In the table that follows, each of 11 crystals of two elements is listed with its density of states near the Fermi level, Fermi velocity, formation energy and mean nearest-neighbour distance, as calculated in VASP with r2SCAN.

```
crystal    structure  DOS within 0.2 eV of the Fermi level (states/eV per atom)  mean Fermi velocity (×10⁵ m/s)  formation energy (eV/atom)  mean nearest-neighbour distance (Å)
NiSi        P6_3/mmc                                                      0.421                             7.8                      0.0246                                2.227
MnFe3     Cu3Au type                                                      0.627                             4.2                      0.1231                                2.624
Ac3La     Cu3Au type                                                      1.846                             3.1                      0.0145                                3.963
GaSi     zinc blende                                                      0.560                             8.0                      0.3237                                2.424
LaTe       rock salt                                                      0.675                             6.7                     -1.8445                                3.246
MgPt       CsCl type                                                      0.466                             7.1                     -0.8985                                2.714
VMn        CsCl type                                                      0.264                             6.0                     -0.1512                                2.472
TaCu            R-3m                                                      0.711                             5.6                      0.3116                                2.781
Ru2N            R-3m                                                      1.042                             4.4                      0.4854                                2.125
NiPt2       fluorite                                                      0.696                             3.3                      0.1351                                2.478
CoSb       NiAs type                                                      0.605                             5.5                     -0.0578                                2.567
```

As a rule, though not without exceptions, a higher Fermi velocity goes together with a lower density of states near the Fermi level in this table. One exception is GaSi compared with VMn. Its Fermi velocity of 8.0 ×10⁵ m/s exceeds the 6.0 ×10⁵ m/s of VMn, while its density of states near the Fermi level of 0.560 states/eV per atom is higher than the 0.264 states/eV per atom of VMn. The Fermi velocity ranges from 3.1 ×10⁵ m/s for Ac3La up to 8.0 ×10⁵ m/s for GaSi.